Calculated values, MS2 in GPAW: band gaps for 7 crystals of space group P3m1, one row per crystal. All geometries come from an earlier relaxation with PBE. The mean atomic mass is not a result of the calculations. It follows from the formula.

```
crystal   band gap (eV)  mean atomic mass (u)
Al2PN             0.000                 24.74
NiIrRu2           0.000                113.26
AlGaBAs3          0.351                 55.38
B3SbAsP           0.750                 43.35
AlGaBP3           1.213                 33.41
AlGaBN3           3.445                 24.92
RbTlSnF6          5.043                 58.06
```

I find no clear relation between the mean atomic mass and the band gap in this table. I followed one element down its group: AlGaBN3 3.445 eV, AlGaBP3 1.213 eV, AlGaBAs3 0.351 eV. The band gap falls at every step.